Here 8 crystals of three elements are listed with band gaps. These values were calculated in FLEUR with LDA+SOC. Relaxation of the structures was done separately, with PBEsol. The column of mean atomic mass needs no calculation. The formula fixes it.

```json
[
  {"crystal": "LiAgCl2", "structure": "P4/mmm", "band gap (eV)": 1.0, "mean atomic mass (u)": 46},
  {"crystal": "CsCdF3", "structure": "cubic perovskite", "band gap (eV)": 3.1, "mean atomic mass (u)": 60},
  {"crystal": "LaAlGe", "structure": "P-6m2", "band gap (eV)": 0.0, "mean atomic mass (u)": 80},
  {"crystal": "CsCaF3", "structure": "cubic perovskite", "band gap (eV)": 6.9, "mean atomic mass (u)": 46},
  {"crystal": "Al2CuIr", "structure": "P4/mmm", "band gap (eV)": 0.0, "mean atomic mass (u)": 77},
  {"crystal": "CsHgF3", "structure": "cubic perovskite", "band gap (eV)": 0.3, "mean atomic mass (u)": 78},
  {"crystal": "AlCuAg", "structure": "P3m1", "band gap (eV)": 0.0, "mean atomic mass (u)": 66},
  {"crystal": "InTlAs2", "structure": "P4/mmm", "band gap (eV)": 0.0, "mean atomic mass (u)": 117}
]
```

- The mean band gap is 3.4 eV for crystals that contain fluorine. There are 3 of them. The remaining crystals average 0.2 eV.
- The mean atomic mass and the band gap tend to move in opposite directions in this table.
- The tendency fails for CsHgF3 and AlCuAg. The mean atomic mass is 78 u for CsHgF3 and 66 u for AlCuAg. The band gap is 0.3 eV for CsHgF3 and 0.0 eV for AlCuAg, so that of CsHgF3 is larger.